# Table: density, maximum zone-centre phonon frequency without LO shift and mean nearest-neighbour distance of crystals that contain sulfur

Listed below are the density, maximum zone-centre phonon frequency without LO shift and mean nearest-neighbour distance of 9 crystals that contain sulfur, as calculated with CHGNet 0.3.0+D3(BJ) in the chgnet package.

| crystal | density (g/cm³) | max. phonon at Γ, no LO shift (cm⁻¹) | mean nearest-neighbour distance (Å) |
|---|---|---|---|
| HfTiS4 (P2/m) | 4.94 | 328.4 | 2.4454 |
| Al4Te2SeS (P3m1) | 3.89 | 419.5 | 2.5079 |
| CdS (wurtzite) | 4.74 | 287.8 | 2.5410 |
| HC5SIO (P2_1/c) | 2.84 | 3273.3 | 1.4013 |
| TiS3 (P2_1/m) | 3.38 | 595.2 | 2.2535 |
| MoSeS (P-6m2) | 6.19 | 402.8 | 2.4715 |
| ZrS2 (CdI2 type) | 3.78 | 313.3 | 2.5678 |
| ZnHgSeS (P3m1) | 6.46 | 269.4 | 2.4243 |
| Zn2SeS (P3m1) | 4.76 | 281.1 | 2.3705 |

The density and the maximum zone-centre phonon frequency without LO shift tend to move in opposite directions: where the density is higher, the maximum zone-centre phonon frequency without LO shift is usually lower. This does not hold for MoSeS and CdS. The density of MoSeS is higher (6.19 g/cm³ against 4.74 g/cm³), but its maximum zone-centre phonon frequency without LO shift of 402.8 cm⁻¹ is higher than the 287.8 cm⁻¹ of CdS. Looking at the maximum zone-centre phonon frequency without LO shift column, the values range from 269.4 cm⁻¹ for ZnHgSeS up to 3273.3 cm⁻¹ for HC5SIO.